### Outward shift of the neighbours and maximum shift of a host atom across a set of germanium vacancies

We calculated the outward shift of the neighbours and maximum shift of a host atom of 11 germanium vacancies with GFN1-xTB, using tblite 0.8.0. The results are shown in the table below.

| crystal | crystal structure | defect | mean outward shift of neighbours (Å) | max. shift of a host atom (Å) |
|---|---|---|---|---|
| Ge9Sn | R3m | Ge vacancy (site 8 of 9), cell of 29 atoms | -0.07 | 0.131 |
| Si5Ge3 | R3m | Ge vacancy (site 3 of 3), cell of 31 atoms | -0.16 | 0.213 |
| Si2Ge3Sn | Imm2 | Ge vacancy (next to 2 Ge and 2 Si), cell of 29 atoms | 0.10 | 0.436 |
| SiGe2 | F222 | Ge vacancy (next to 4 Si), −1% biaxial strain in the (110) plane, cell of 29 atoms | -0.44 | 0.514 |
| SiGe | Imm2 | Ge vacancy, −1% biaxial strain in the (001) plane, cell of 31 atoms | -0.37 | 0.558 |
| GeSn | R-3m | Ge vacancy, cell of 27 atoms | -0.71 | 0.739 |
| Ge7Sn | P3m1 | Ge vacancy (site 3 of 7), cell of 31 atoms | -0.56 | 2.120 |
| Si3Ge4Sn | R3m | Ge vacancy (site 1 of 4), cell of 31 atoms | -0.65 | 2.316 |
| Si3Ge13 | Cm | Ge vacancy (site 12 of 13), cell of 31 atoms | -0.64 | 2.358 |
| SiGe2Sn | Pm | Ge vacancy (site 1 of 6), cell of 23 atoms | -0.51 | 2.542 |
| SiGe3 | P3m1 | Ge vacancy (site 9 of 9), cell of 35 atoms | -0.65 | 2.561 |

There is a tendency in the table: where the maximum shift of a host atom is larger, the outward shift of the neighbours is usually smaller. It is a tendency, not a strict law, so some crystals may not follow it. The Ge vacancy in SiGe2Sn does not follow this pattern. Its maximum shift of a host atom of 2.542 Å is larger than the 0.739 Å of the Ge vacancy in GeSn, yet its outward shift of the neighbours, -0.51 Å, is larger than that of the Ge vacancy in GeSn (-0.71 Å).